## Median optical transition energy, reflectance at 589 nm and onset of strong absorption of crystals of three elements

The table below lists the median optical transition energy, reflectance at 589 nm and onset of strong absorption of 10 crystals of three elements, all calculated with r2SCAN (shifted to the evGW@r2SCAN gap) in VASP.

```
crystal   structure  median optical transition energy (eV)  reflectance at 589 nm (%)  onset of absorption above 10 per μm (eV)
SiC2N4        Pn-3m                                 10.460                          4                                       8.2
CaWO4        I4_1/a                                 11.737                         10                                       7.5
Li3NbO4       I-43m                                 11.888                          9                                       7.4
Si5SnN8          Pm                                 12.053                         10                                       6.5
Li3BiO4       I-43m                                 10.388                         10                                       4.3
CaAg2S2       P-3m1                                  6.729                         21                                       3.6
BeGeP2        I-42d                                  5.387                         29                                       3.2
MgGeP2        I-42d                                  5.178                         27                                       2.9
CaWSe4       I4_1/a                                  4.731                         28                                       2.4
Pb3Te2Se     I4/mmm                                  2.490                         60                                       1.6
```

The highest reflectance at 589 nm in the table belongs to Pb3Te2Se (60 %), and the lowest to SiC2N4 (4 %). Crystals with a higher reflectance at 589 nm mostly have a lower onset of strong absorption, although the trend is not strict. The tendency does not hold for CaWO4 and Li3NbO4. Although the reflectance at 589 nm of CaWO4 is higher (10 % against 9 %), its onset of strong absorption is higher than that of Li3NbO4 (7.5 eV against 7.4 eV). The 3 crystals that contain oxygen have a mean reflectance at 589 nm of 10 %, while the others average 26 %.